### Worked example: transverse speed of sound and shear modulus of crystals that contain antimony

We begin with a table of 12 crystals that contain antimony, giving the transverse speed of sound and shear modulus of each as calculated with PET-MAD-S 1.6 in the program UPET 0.3.1. It should be borne in mind that such calculations cannot tell us whether every one of these crystals can be made. Some exist only on paper.

| crystal | structure | transverse speed of sound (km/s) | shear modulus (GPa) |
|---|---|---|---|
| Al2InSbP2 | P3m1 | 2.78 | 30.2 |
| AlGa2InSb4 | Ima2 | 2.18 | 24.7 |
| KBeSb | P6_3/mmc | 2.72 | 25.1 |
| In3Sb2As | Imm2 | 1.95 | 21.4 |
| Al3GaSb2As2 | Pm | 2.77 | 33.2 |
| TlSbF8 | Amm2 | 1.69 | 16.4 |
| AlGaInSb2P | C222_1 | 2.47 | 29.7 |
| Ga4Sb2AsP | Pm | 2.69 | 37.7 |
| Ga2In2Sb3P | Fmm2 | 2.22 | 26.7 |
| InB2Sb3 | Imm2 | 2.73 | 46.2 |
| AlGa3BiSb3 | Pmm2 | 2.20 | 27.3 |
| Al5In3Sb8 | P3m1 | 2.26 | 24.5 |

As a general tendency, where the transverse speed of sound is higher, the shear modulus is higher too. Compare Al2InSbP2 with Ga4Sb2AsP: Al2InSbP2 has the higher transverse speed of sound, 2.78 km/s as against 2.69 km/s, and yet its shear modulus (30.2 GPa) is lower than that of Ga4Sb2AsP (37.7 GPa).